### Mean nearest-neighbour distance and minimum direct gap across a set of crystals that contain lithium

The values in this table were calculated, not taken from elsewhere: mean nearest-neighbour distance and minimum direct gap for 12 crystals that contain lithium, from PBE+D3(BJ) runs in GPAW 26.7.0.

```
crystal     structure  mean nearest-neighbour distance (Å)  minimum direct gap (eV)
Li2O            Pn-3m                                 1.80                    3.213
Li4HN          I4_1/a                                 1.89                    2.255
LiI         rock salt                                 2.93                    4.596
Li2CuBr2Cl       P3m1                                 2.60                    2.194
LiBiSCl2         Cmcm                                 2.53                    2.455
LiGaCl4          C2/m                                 2.39                    3.170
SrLi4S2Br2     P4/mmm                                 2.52                    2.627
LiCuBr2         P-4m2                                 2.49                    1.794
LiAlBr4         P-4m2                                 2.49                    0.710
LiInPCl           R3m                                 2.47                    1.509
LiHS           Pmc2_1                                 1.72                    3.408
BaLiTeF        P4/nmm                                 2.72                    2.617
```

There was no clear trend between the mean nearest-neighbour distance and the minimum direct gap in this set.